For 18 point defects in crystals that contain arsenic, the maximum gap near the Fermi level and distance to the site's neighbours were determined by calculation. The method was r2SCAN and the code was VASP 6.6.1.

| crystal | crystal structure | defect | max. gap near the Fermi level (eV) | mean distance to neighbours (Å) |
|---|---|---|---|---|
| K2Mg2SbAs | C2/c | Te-doped, cell of 24 atoms | 1.76 | 2.98 |
| CdAs2 | I4_122 | Na-doped, cell of 24 atoms | 0.77 | 2.85 |
| AlGa2Sb2As | Cmc2_1 | 25% Te | 0.35 | 2.75 |
| Al3CuAs2Se2 | P-4m2 | Sn-doped, cell of 32 atoms | 0.26 | 2.69 |
| CdSiAs2 | I-42d | In-doped, cell of 32 atoms | 0.84 | 2.67 |
| AlGa4As5 | R3m | Sn-doped, cell of 30 atoms | 0.85 | 2.64 |
| BeSnAs2 | I-42d | 25% In | 0.90 | 2.62 |
| Ga2AsP | Cm | 16.7% Sn | 0.70 | 2.62 |
| Al2GaAs3 | P3m1 | Hg-doped, cell of 24 atoms | 1.21 | 2.61 |
| Al3SbAsP | P3m1 | Sn-doped, cell of 24 atoms | 0.68 | 2.60 |
| Al3AsP2 | P3m1 | Sn-doped, cell of 54 atoms | 1.00 | 2.59 |
| AlIn4As3P2 | R3m | 25% Cd | 0.41 | 2.58 |
| InAs | zinc blende | P-doped, cell of 32 atoms | 0.36 | 2.58 |
| In5As2P3 | Cm | 16.7% Si | 0.59 | 2.57 |
| CoAsS | P2_13 | Sb-doped, cell of 24 atoms | 1.00 | 2.43 |
| Ga6SbAs5 | P31m | Si-doped, cell of 36 atoms | 0.34 | 2.41 |
| AlGaIn2As4 | P-42m | Si-doped, cell of 32 atoms | 0.70 | 2.41 |
| Al3BAs2P2 | P3m1 | Si-doped, cell of 32 atoms | 0.65 | 2.26 |

Of the crystals considered, Te-doped K2Mg2SbAs has the largest distance to the site's neighbours, at 2.98 Å, whereas Si-doped Al3BAs2P2 has the smallest, at 2.26 Å. Within this set, the maximum gap near the Fermi level shows no evident dependence on the distance to the site's neighbours. Despite an almost identical distance to the site's neighbours, at 2.43 Å for Sb-doped CoAsS and 2.41 Å for Si-doped Ga6SbAs5, the two crystals differ markedly in maximum gap near the Fermi level: 1.00 eV against 0.34 eV.